Computed transverse speed of sound, longitudinal speed of sound and formation energy of crystals that contain zinc

We run UPET 0.3.1 with PET-OMat-S on 12 crystals that contain zinc and report their calculated transverse speed of sound, longitudinal speed of sound and formation energy in the table.

| crystal | structure | transverse speed of sound (km/s) | longitudinal speed of sound (km/s) | formation energy (eV/atom) |
|---|---|---|---|---|
| Zn3CdS4 | P-43m | 2.635 | 4.957 | −0.761 |
| Mg3ZnCd2Te6 | Cm | 1.712 | 3.398 | −0.670 |
| ZnAl2SnN4 | Pm | 4.205 | 7.407 | −0.664 |
| Ca2ZnPt | Amm2 | 1.901 | 3.543 | −0.662 |
| Zn6TeSe5 | P3m1 | 2.201 | 4.083 | −0.655 |
| ZnCd3Se3S | R3m | 1.896 | 3.785 | −0.644 |
| ZnIn2S4 | Ama2 | 2.158 | 3.774 | −0.630 |
| ZnCd2HgS4 | Pc | 1.969 | 3.966 | −0.547 |
| MgZnPb2Te4 | Cm | 1.441 | 2.806 | −0.493 |
| Zn2HgTe3 | P3m1 | 1.702 | 3.177 | −0.351 |
| Zn3Al5Au4 | P-42m | 0.982 | 3.431 | −0.319 |
| ZnPd4Pb | P-6m2 | 1.359 | 3.657 | −0.292 |

Crystals with a higher transverse speed of sound mostly have a lower formation energy. ZnIn2S4 and Mg3ZnCd2Te6 run against this tendency: ZnIn2S4 has the higher transverse speed of sound of the two (2.158 km/s against 1.712 km/s), yet its formation energy, −0.630 eV/atom, is higher than that of Mg3ZnCd2Te6, −0.670 eV/atom. The 4 crystals that contain cadmium have a mean formation energy of −0.655 eV/atom, the others one of −0.508 eV/atom. Of all entries, ZnPd4Pb has the highest formation energy, at −0.292 eV/atom, and Zn3CdS4 has the lowest, at −0.761 eV/atom.